# Lattice parameter a, density, maximum zone-centre phonon frequency without LO shift and minimum optical phonon frequency of crystals of space group P-4m2 that contain nitrogen

The table below lists the lattice parameter a, density, maximum zone-centre phonon frequency without LO shift and minimum optical phonon frequency of 7 crystals of space group P-4m2 that contain nitrogen, all calculated with LDA in SIESTA 5.4.2.

| crystal | a (Å) | density (g/cm³) | max. phonon at Γ, no LO shift (cm⁻¹) | min. optical phonon at Γ (cm⁻¹) |
|---|---|---|---|---|
| B2PN | 2.87 | 3.26 | 938.3 | 408 |
| LiAgGeN2 | 3.39 | 6.12 | 713.4 | 42 |
| GaAlN2 | 3.12 | 4.85 | 705.2 | 256 |
| ScGaN2 | 3.29 | 4.72 | 656.0 | 193 |
| GaInN2 | 3.32 | 6.71 | 622.3 | 144 |
| LiAgSnN2 | 3.69 | 6.41 | 576.6 | 42 |
| LiAgPbN2 | 3.84 | 7.98 | 467.9 | 31 |

No crystal here goes above the density of LiAgPbN2, which is 7.98 g/cm³, or below that of B2PN, which is 3.26 g/cm³. A higher density mostly goes with a larger lattice parameter a here, although the trend is not strict. Not all crystals follow this pattern. The density is higher for GaAlN2 (4.85 g/cm³) than for ScGaN2 (4.72 g/cm³), whereas the lattice parameter a of GaAlN2 (3.12 Å) is smaller than that of ScGaN2 (3.29 Å). Not all of these crystals are known to be makeable. Calculations like these cannot show that, and some of the crystals exist only on paper.